The table lists electron affinity, ionisation energy and band gap for 11 films that contain silicon, calculated with HSE03 in VASP 6.6.1. Structural relaxation used a different method, PBEsol.

| crystal | crystal structure | film | electron affinity (eV) | ionisation energy (eV) | band gap (eV) |
|---|---|---|---|---|---|
| TiSiO4(100) | Cmmm | 15.6 Å | 6.26 | 8.46 | 2.2 |
| BeSiP2(11-20) | – | 11 Å, P at the surface | 4.97 | 5.58 | 0.6 |
| Si3SnCl(100) | – | 13 Å, H-capped, Cl at the surface | 4.95 | 6.15 | 1.2 |
| Be3Si3AsP5(11-20) | – | 11 Å, As at the surface | 4.85 | 5.51 | 0.7 |
| Be3Si3SbP5(11-20) | – | 11 Å, Sb at the surface | 4.62 | 5.25 | 0.6 |
| ZnSiAs2(110) | I-42d | 7.9 Å | 4.40 | 5.39 | 1.0 |
| Si3SnH(100) | – | 13 Å, H-capped, H at the surface | 3.64 | 4.94 | 1.3 |
| SrCaAl4Si4(11-20) | – | 8 Å, Ca at the surface | 3.34 | 4.16 | 0.8 |
| SiGe3(100) | P-4m2 | 9.9 Å, H-capped | 3.24 | 4.74 | 1.5 |
| Si3Ge2Sn(11-20) | P3m1 | 4.0 Å, H-capped | 2.74 | 5.32 | 2.6 |
| La2Si3N4O3(100) | P-42_1m | 3.9 Å | 1.64 | 5.10 | 3.5 |

Of all entries, TiSiO4(100) has the largest electron affinity (6.26 eV) and La2Si3N4O3(100) the smallest (1.64 eV). The ionisation energy is mostly higher where the electron affinity is larger. Against this tendency, the electron affinity of Si3SnH(100) exceeds that of Si3Ge2Sn(11-20) (3.64 eV against 2.74 eV), while its ionisation energy is lower: 4.94 eV against 5.32 eV. A further exception is SrCaAl4Si4(11-20) against La2Si3N4O3(100): its electron affinity is larger (3.34 eV against 1.64 eV), but its ionisation energy is lower (4.16 eV against 5.10 eV).